### Calculated volume per atom and density of states at the Fermi level of crystals of space group P6_3/mmc

I calculated the volume per atom and density of states at the Fermi level for 11 crystals of space group P6_3/mmc with PBEsol, using VASP, and list the results below.

```
crystal  volume per atom (Å³)  DOS at the Fermi level (states/eV per atom)
Zr2P2S                 20.291                                          0.1
CoNiSi                 10.445                                          0.6
NiIrSi                 11.986                                          0.6
BaReO3                 14.891                                          0.2
AlW2N                  12.675                                          0.5
AuSn                   26.883                                          0.4
LiAg3                  15.991                                          0.3
Ni                     10.380                                          1.8
Zr2AlN                 16.099                                          0.4
CoSi                   14.398                                          0.8
NiPtSi                 12.395                                          0.5
```

The density of states at the Fermi level ranges from 0.1 states/eV per atom for Zr2P2S to 1.8 states/eV per atom for Ni. Crystals with a higher density of states at the Fermi level mostly have a smaller volume per atom. AuSn and BaReO3 go against this: AuSn has the higher density of states at the Fermi level of the two (0.4 states/eV per atom against 0.2 states/eV per atom), yet its volume per atom is larger (26.883 Å³ against 14.891 Å³). Mean density of states at the Fermi level: 0.9 states/eV per atom for the 4 crystals that contain nickel, 0.4 states/eV per atom for the rest.